**Crystals that contain iridium compared by density and mean nearest-neighbour distance**

Calculations with r2SCAN in the unnamed code give the density and mean nearest-neighbour distance shown here. The set holds 12 crystals that contain iridium. Mean atomic mass needs no calculation. The formula alone gives it.

<table>
<tr><th>crystal</th><th>structure</th><th>density (g/cm³)</th><th>mean atomic mass (u)</th><th>mean nearest-neighbour distance (Å)</th></tr>
<tr><td>IrRu</td><td>C2/m</td><td>17.6</td><td>146.6</td><td>2.66</td></tr>
<tr><td>IrRu</td><td>R-3m</td><td>17.6</td><td>146.6</td><td>2.69</td></tr>
<tr><td>NbRhIr2</td><td>P4/mmm</td><td>16.4</td><td>145.1</td><td>2.75</td></tr>
<tr><td>IrRu3</td><td>P6_3/mmc</td><td>15.1</td><td>123.9</td><td>2.65</td></tr>
<tr><td>CoIr3Si4</td><td>Pm</td><td>11.5</td><td>93.5</td><td>2.35</td></tr>
<tr><td>IrWO4</td><td>P2_1/c</td><td>11.0</td><td>73.3</td><td>1.96</td></tr>
<tr><td>Co2PtIrSi4</td><td>Pm</td><td>9.8</td><td>77.2</td><td>2.32</td></tr>
<tr><td>IrRuO4</td><td>I4_1md</td><td>9.4</td><td>59.5</td><td>1.95</td></tr>
<tr><td>La7Ir3</td><td>P6_3mc</td><td>8.7</td><td>154.9</td><td>2.90</td></tr>
<tr><td>Zr3Hf4IrSi8</td><td>Pm</td><td>8.7</td><td>87.8</td><td>2.56</td></tr>
<tr><td>Co4IrSi10</td><td>C2/m</td><td>6.0</td><td>47.3</td><td>2.30</td></tr>
<tr><td>K2IrF6</td><td>P-3m1</td><td>4.8</td><td>42.7</td><td>2.13</td></tr>
</table>

Compare the two ends. La7Ir3 shows the largest mean nearest-neighbour distance, 2.90 Å. IrRuO4 shows the smallest mean nearest-neighbour distance, 1.95 Å. As a rule, a higher mean atomic mass goes with a larger mean nearest-neighbour distance. Some crystals may not follow it. Take IrWO4 and Co4IrSi10. IrWO4 has the higher mean atomic mass, 73.3 u against 47.3 u. But its mean nearest-neighbour distance is smaller, 1.96 Å against 2.30 Å.